We calculated Fermi velocities for 8 crystals that contain copper with WC, running FLEUR MaX-R8.1. The values follow. The crystal structures were relaxed beforehand with PBEsol. The mean atomic masses are fixed by the formulas and were not calculated.

| crystal | mean Fermi velocity (×10⁵ m/s) | mean atomic mass (u) |
|---|---|---|
| LiZnCu2 (Heusler) | 10.975 | 49.9 |
| LiCu2 (CdI2 type) | 9.394 | 44.7 |
| TiGaCu2 (Heusler) | 5.096 | 61.2 |
| TiAlCu2 (Heusler) | 5.035 | 50.5 |
| NiCu2 (I4/mmm) | 4.664 | 61.9 |
| TiInCu2 (Heusler) | 4.538 | 72.4 |
| TaGaCu2 (Heusler) | 3.861 | 94.4 |
| NiCu (WC type) | 3.505 | 61.1 |

Broadly, mean atomic mass falls as Fermi velocity rises. NiCu2 and NiCu go against this tendency. The Fermi velocity of NiCu2 is 4.664 ×10⁵ m/s and that of NiCu is 3.505 ×10⁵ m/s, but the mean atomic mass of NiCu2, 61.9 u, is higher than that of NiCu, 61.1 u.